Maximum shift of a host atom and outward shift of the neighbours of point defects in crystals that contain arsenic from calculation

For 16 point defects in crystals that contain arsenic, the following table gives the maximum shift of a host atom and outward shift of the neighbours. These values come from calculations with PET-OMat-S, carried out in UPET.

```
crystal      crystal structure                                                                                               defect  max. shift of a host atom (Å)  mean outward shift of neighbours (Å)
Al3As2P                   P3m1  P-on-Al antisite (next to 1 As and 3 P), +1.2% biaxial strain in the (0001) plane, cell of 24 atoms                          0.062                                  0.03
Al5As4P                    R3m                                                    As-on-Al antisite (site 3 of 5), cell of 40 atoms                          0.124                                  0.12
AlAs                  wurtzite                                                                         Al vacancy, cell of 35 atoms                          0.137                                 −0.07
Al3Ga5As8                   Cm                                                    As-on-Al antisite (site 1 of 3), cell of 32 atoms                          0.145                                  0.13
Al7As5P2                   R3m                                                           Al vacancy (site 4 of 7), cell of 55 atoms                          0.163                                 −0.08
Ca2AsCl                   P3m1                               Cl vacancy, +1.5% biaxial strain in the (0001) plane, cell of 35 atoms                          0.167                                  0.12
Al3AsP2                   P3m1                                                     Al-on-P antisite (site 1 of 2), cell of 24 atoms                          0.232                                  0.18
AlInSbAs                  P3m1                                                          In vacancy (next to 4 As), cell of 35 atoms                          0.261                                 −0.23
Ca3In2As4                 Pnnm                                                          Ca vacancy (10-fold site), cell of 35 atoms                          0.263                                 −0.02
Al5In2As4P3                R3m                                                  In vacancy (next to 1 As and 3 P), cell of 41 atoms                          0.299                                 −0.27
Cd2Sn2AsP3                  C2                                                                         As vacancy, cell of 31 atoms                          0.386                                 −0.02
Li2Mg3As2S              P4/mmm                                                                         As vacancy, cell of 31 atoms                          0.458                                  0.19
Ga3AlAs4                  Pmm2                                                          As vacancy (next to 4 Ga), cell of 31 atoms                          0.524                                 −0.10
Al6Sb5As                    Pm                                                           Sb vacancy (site 4 of 5), cell of 23 atoms                          0.765                                 −0.20
AlGaAsN                   P3m1                                                    As-on-Ga antisite (4-fold site), cell of 32 atoms                          0.855                                  0.49
TiCu4As2P2              P4/mmm                                                                         Ti vacancy, cell of 35 atoms                          1.258                                 −0.09
```

The two ends of the table in maximum shift of a host atom are the Ti vacancy in TiCu4As2P2, with 1.258 Å, and the P-on-Al antisite in Al3As2P, with 0.062 Å, the former having the largest maximum shift of a host atom and the latter the smallest maximum shift of a host atom. No clear trend emerges when the maximum shift of a host atom is set against the outward shift of the neighbours for the crystals listed here.